# Table: change in volume per atom, distance to the site's neighbours and maximum atomic spin moment of point defects in crystals that contain antimony

I've put the change in volume per atom, distance to the site's neighbours and maximum atomic spin moment of 10 point defects in crystals that contain antimony into the table below. The figures come from r2SCAN calculations run in VASP.

| crystal | crystal structure | defect | change in volume (%) | mean distance to neighbours (Å) | max. spin moment of an atom (μB) |
|---|---|---|---|---|---|
| K2Al2Sb2O7 | P-3m1 | Sn-doped, cell of 26 atoms | 1.1 | 1.960 | 0.29 |
| TiNbSbO6 | P-1 | 4.17% N | 0.9 | 2.078 | 0.57 |
| BiSbO4 | Cmmm | Cl-doped, cell of 24 atoms | 2.7 | 2.511 | 0.25 |
| InSb | zinc blende | Ru-doped, cell of 32 atoms | -2.0 | 2.563 | 0.63 |
| MnSbS2Br | C2/m | 16.7% Cr | -1.3 | 2.616 | 4.47 |
| MnRu2Sb | Heusler | Cr-doped, cell of 32 atoms | 0.0 | 2.650 | 3.83 |
| YPtSb | half-Heusler | 25% V | -3.8 | 2.656 | 2.07 |
| CsHgSb | P6_3/mmc | 12.5% Sn | 0.1 | 2.830 | 0.30 |
| MnSbSe2I | C2/m | 16.7% Sn | -0.2 | 2.990 | 4.42 |
| Na3Sb | P6_3/mmc | Sn-doped, cell of 24 atoms | 0.9 | 3.313 | 0.23 |

On the whole, crystals with a larger change in volume per atom have a smaller maximum atomic spin moment, though not without exceptions. Take MnSbS2Br with 16.7% Cr and YPtSb with 25% V, which do not fit: the change in volume per atom of MnSbS2Br with 16.7% Cr is larger (-1.3 %, against -3.8 % for YPtSb with 25% V), whilst its maximum atomic spin moment is larger (4.47 μB, against 2.07 μB). The maximum atomic spin moment is largest for MnSbS2Br with 16.7% Cr, at 4.47 μB, and smallest for Sn-doped Na3Sb, at 0.23 μB.